We calculate the change in volume per atom and distance to the site's neighbours of 14 manganese-doped crystals with SevenNet-l3i5, using SevenNet 0.13.0, and collect the results in the table below.

\begin{tabular}{lrrrr}
\hline
crystal & crystal structure & defect & change in volume (\%) & mean distance to neighbours (Å) \\
\hline
Ti5Ge3 & P6\_3/mcm & Mn-doped, cell of 32 atoms & -0.62 & 3.028 \\
Ti3Au & Pm-3n & Mn-doped, cell of 32 atoms & -0.41 & 2.953 \\
WMo & C2/m & Mn-doped, cell of 24 atoms & -0.97 & 2.709 \\
VRh & P4/mmm & Mn-doped, cell of 32 atoms & -0.34 & 2.668 \\
TiSi2 & Fddd & Mn-doped, −3\% biaxial strain in the (010) plane, cell of 36 atoms & -0.50 & 2.607 \\
V3Co & Pm-3n & Mn-doped, cell of 32 atoms & 0.07 & 2.596 \\
TiVSi4 & Amm2 & Mn-doped, cell of 36 atoms & -0.81 & 2.566 \\
FeNi & P4/mmm & Mn-doped, cell of 32 atoms & -0.01 & 2.506 \\
TaMoC2 & P-6m2 & Mn-doped, cell of 36 atoms & -1.54 & 2.184 \\
TiN & rock salt & Mn-doped, cell of 32 atoms & -0.18 & 2.141 \\
Ni20Sn3B6 & Fm-3m & Mn-doped, cell of 29 atoms & 0.54 & 2.116 \\
B & R-3m & Mn-doped, cell of 48 atoms & 0.58 & 2.089 \\
MgZn4CdO6 & Pmm2 & Mn-doped, cell of 24 atoms & 1.07 & 2.070 \\
Al2Fe6C & P4/mmm & Mn-doped, cell of 36 atoms & 0.27 & 1.910 \\
\hline
\end{tabular}

- The largest change in volume per atom belongs to Mn-doped MgZn4CdO6, with 1.07 %. At the other end, the change in volume per atom of Mn-doped TaMoC2 is smallest, with -1.54 %.
- The data show a broad trend in which the change in volume per atom is smaller where the distance to the site's neighbours is larger.
- The tendency does not hold for Mn-doped Ti3Au and Mn-doped TaMoC2. With a distance to the site's neighbours of 2.953 Å, Mn-doped Ti3Au exceeds Mn-doped TaMoC2 (2.184 Å) in this respect, but its change in volume per atom of -0.41 % is larger than that of Mn-doped TaMoC2, which is -1.54 %.
- Another exception involves Mn-doped VRh and Mn-doped TiVSi4. The distance to the site's neighbours of Mn-doped VRh is larger, at 2.668 Å compared with 2.566 Å, but its change in volume per atom of -0.34 % is larger than the -0.81 % of Mn-doped TiVSi4.